# Table of formation energy and mean nearest-neighbour distance for crystals that contain gold

Calculations with PBEsol in GPAW 26.7.0 gave the formation energy and mean nearest-neighbour distance shown here. The table contains 20 crystals that contain gold.

```
crystal                formation energy (eV/atom)  mean nearest-neighbour distance (Å)
In3Ag4Au (P-6m2)                             0.04                               2.8910
Au6GeSn (Pmm2)                              -0.03                               2.8771
RbAuI3 (C2/m)                               -0.85                               2.8719
AuTe2I (Pmma)                               -0.19                               2.8507
Ga2Ag3Au3 (P-6m2)                           -0.09                               2.8259
K3Na3Au6As4 (Cm)                            -0.38                               2.7809
AgAu2Sn2 (I4_1/amd)                         -0.04                               2.7681
InCuAgAu (P4/mmm)                           -0.07                               2.7494
AgAu2 (P6_3/mmc)                             0.03                               2.7154
BaAuSi2Ge (I4mm)                            -0.45                               2.7110
InAuPd (half-Heusler)                       -0.12                               2.7095
AlIn3Au2 (Cmmm)                             -0.28                               2.7079
LiAuTe4 (P2/c)                              -0.26                               2.6976
ZrHfAl2Au2 (P-62m)                          -0.65                               2.6788
NaAuCl2 (Amm2)                              -0.81                               2.6539
GaAuTe2 (R3m)                               -0.14                               2.6512
GaAu (Pnma)                                 -0.28                               2.6127
Ni6Cu2AuSn3 (P-3m1)                         -0.17                               2.5384
CuAuGe2 (Pmn2_1)                             0.06                               2.4767
Ti3AuC (Pm-3m)                              -0.69                               2.2404
```

In3Ag4Au has the largest mean nearest-neighbour distance, with 2.8910 Å. Ti3AuC has the smallest, with 2.2404 Å. No clear link between the formation energy and the mean nearest-neighbour distance appears in these data.